The table lists the maximum zone-centre phonon frequency without LO shift, minimum direct gap, minimum optical phonon frequency and volume per atom of 10 crystals of space group P3m1, which I calculated with PBEsol in GPAW.

| crystal | max. phonon at Γ, no LO shift (cm⁻¹) | minimum direct gap (eV) | min. optical phonon at Γ (cm⁻¹) | volume per atom (Å³) |
|---|---|---|---|---|
| AlBAsN | 861.3 | 0.362 | 129 | 12.382 |
| CaZn3O4 | 589.6 | 1.035 | 48 | 13.047 |
| Cd4SiGeO8 | 879.5 | 1.032 | 17 | 13.460 |
| ScIn2N3 | 617.3 | 0.720 | 71 | 14.970 |
| LuCuBrN | 608.2 | 1.865 | -40 | 17.846 |
| CsKHfF6 | 584.7 | 7.226 | -42 | 17.906 |
| NaLiS2 | 456.0 | 1.109 | -49 | 18.994 |
| Al3SbP2 | 431.9 | 0.760 | 59 | 23.134 |
| MgCdTeS | 344.9 | 0.575 | 38 | 28.378 |
| CdPbSe2 | 180.3 | 1.512 | 14 | 32.612 |

In general, where the minimum direct gap is larger, the minimum optical phonon frequency tends to be lower. One exception is LuCuBrN: its minimum direct gap is larger than that of NaLiS2 (1.865 eV against 1.109 eV), yet its minimum optical phonon frequency is higher (-40 cm⁻¹ against -49 cm⁻¹). At the top of the range in minimum direct gap is CsKHfF6 with 7.226 eV, at the bottom AlBAsN with 0.362 eV. I list imaginary phonon frequencies as negative numbers in the table. Any such value means the structure is not stable as given.